## Crystals of space group Cm that contain oxygen: band gap and formation energy

Calculations with VASP 6.6.1 at the rVV10 level have now been completed for 9 crystals of space group Cm that contain oxygen, and the table gives their band gap and formation energy. Only the mean atomic mass does not come from the calculations, since it follows directly from the formula.

```
crystal	band gap (eV)	formation energy (eV/atom)	mean atomic mass (u)
CdSnO2	0.81	-1.2164	65.78
Cd5Ge3O8	0.00	-1.0341	56.75
GeSnO2	1.43	-1.2608	55.83
SnPbO2	1.38	-1.2948	89.48
Cu3GeO4	0.00	-0.7361	40.91
GeSn3O4	1.36	-1.3042	61.59
GePb3O4	1.47	-1.2378	94.78
Zn5Ge3O8	0.00	-1.2294	42.05
CuSnO2	0.00	-0.9582	53.56
```

With some exceptions, the crystals whose formation energy is higher show a smaller band gap. For GePb3O4 and GeSn3O4, things go the other way: GePb3O4 leads in formation energy with -1.2378 eV/atom against -1.3042 eV/atom, but its band gap is larger, at 1.47 eV compared with 1.36 eV. Ranked by formation energy, Cu3GeO4 stands at the top with -0.7361 eV/atom and GeSn3O4 at the bottom with -1.3042 eV/atom.